### Table of density of states near the Fermi level and lattice parameter a: crystals of space group P6_3mc

This memo covers 12 crystals of space group P6_3mc. Their density of states near the Fermi level and lattice parameter a were calculated with VASP using LDA, and the results are tabulated below.

```
crystal	DOS within 0.2 eV of the Fermi level (states/eV per atom)	a (Å)
WSiC2	0.4	3.08
ReSeS	0.7	3.10
ReTeS	0.8	3.22
TaNiGe	0.5	4.05
Ge3Sn	0.1	4.15
NbSeO	1.2	3.17
SnSeS	0.4	3.69
NbNiGe	0.6	4.05
HfNiGe	0.2	4.03
VSbC2	0.6	3.30
TiTaAlC	0.3	3.03
MoSiC2	0.4	3.08
```

NbSeO shows the highest density of states near the Fermi level in the table, at 1.2 states/eV per atom, whilst Ge3Sn shows the lowest, at 0.1 states/eV per atom. Comparing density of states near the Fermi level with lattice parameter a across the table shows no obvious pattern.